The minimum direct gaps of 9 crystals of space group I-43m were determined by HSE06@PBE calculations in GPAW and are presented below. Structural relaxation preceded the present calculations and was carried out with r2SCAN. Values of the mean atomic mass follow from the formula of each crystal and are not calculation results.

| crystal | minimum direct gap (eV) | mean atomic mass (u) |
|---|---|---|
| Na3SbO4 | 4.09 | 31.84 |
| Na3AsS4 | 2.70 | 34.02 |
| Na3NbS4 | 2.94 | 36.26 |
| Na3SbS4 | 3.13 | 39.87 |
| Na3TaS4 | 3.28 | 47.27 |
| Na3SbSe4 | 2.00 | 63.33 |
| TaTl3O4 | 3.71 | 107.26 |
| TaTl3S4 | 3.34 | 115.29 |
| TaTl3Se4 | 2.89 | 138.75 |

Of all entries, Na3SbO4 shows the largest minimum direct gap, 4.09 eV, whereas the minimum direct gap of Na3SbSe4, 2.00 eV, is the smallest. The minimum direct gap and the mean atomic mass do not appear to be correlated in any systematic way for these crystals. Descending one group of the periodic table, as in Na3SbO4 4.09 eV, Na3SbS4 3.13 eV, Na3SbSe4 2.00 eV, the minimum direct gap falls monotonically. A similar minimum direct gap does not imply a similar mean atomic mass, as the case of Na3TaS4 (3.28 eV, 47.27 u) and TaTl3S4 (3.34 eV, 115.29 u) shows.